Calculated mean nearest-neighbour distance, density and shear modulus for crystals that contain iridium

Take 7 crystals that contain iridium. Their mean nearest-neighbour distance, density and shear modulus were worked out with rev-vdW-DF2 in CP2K, and that is what the table shows.

\begin{tabular}{lrrr}
\hline
crystal & mean nearest-neighbour distance (Å) & density (g/cm³) & shear modulus (GPa) \\
\hline
IrPb (NiAs type) & 2.815 & 14.918 & 39 \\
AlIr (CsCl type) & 2.606 & 13.356 & 92 \\
IrO2 (rutile) & 1.963 & 11.604 & 106 \\
PtIrSi2 (Pmn2\_1) & 2.414 & 12.420 & 99 \\
GaIr3 (Cu3Au type) & 2.733 & 18.598 & 87 \\
InIr3 (Cu3Au type) & 2.810 & 18.301 & 89 \\
LiIn2Ir (Heusler) & 2.829 & 10.218 & 37 \\
\hline
\end{tabular}

Looking across the table, a larger mean nearest-neighbour distance tends to come with a lower shear modulus. The tendency does not hold for every pair. InIr3 has the larger mean nearest-neighbour distance (2.810 Å against 2.733 Å for GaIr3), yet its shear modulus of 89 GPa is higher than that of GaIr3, at 87 GPa.